For 12 crystals that contain oxygen, the table gives the effective electron mass and minimum direct gap as we calculate them with PBEsol, using CP2K 2026.2. We relax the crystal structures with r2SCAN+rVV10 before these calculations.

\begin{tabular}{lrrr}
\hline
crystal & structure & electron mass (mₑ) & minimum direct gap (eV) \\
\hline
Hg2MoO4 & C2/c & 0.563 & 1.61 \\
Hg2WO4 & C2/c & 0.542 & 1.72 \\
CrHg2O4 & C2/c & 0.687 & 1.05 \\
Ba2TaBiO6 & Pmm2 & 1.213 & 2.18 \\
TaSn2BiO6 & Pmm2 & 0.635 & 1.53 \\
Lu2Ge2O5 & P-3m1 & 0.332 & 0.71 \\
W3MoO8 & P-6m2 & 0.611 & 1.24 \\
TaPb2BiO6 & Pmm2 & 0.518 & 1.40 \\
WMo3O8 & Pmm2 & 0.614 & 1.40 \\
PdAs6H12O4 & C2/m & 1.299 & 1.15 \\
Sc2Ge2O5 & P-3m1 & 0.566 & 0.89 \\
NbPb2BiO6 & Pmm2 & 0.530 & 1.43 \\
\hline
\end{tabular}

No clear tendency connects minimum direct gap and effective electron mass in the table. We split the table into the 3 crystals that contain tantalum and the others. The mean minimum direct gap is 1.70 eV for the first group and 1.24 eV for the second.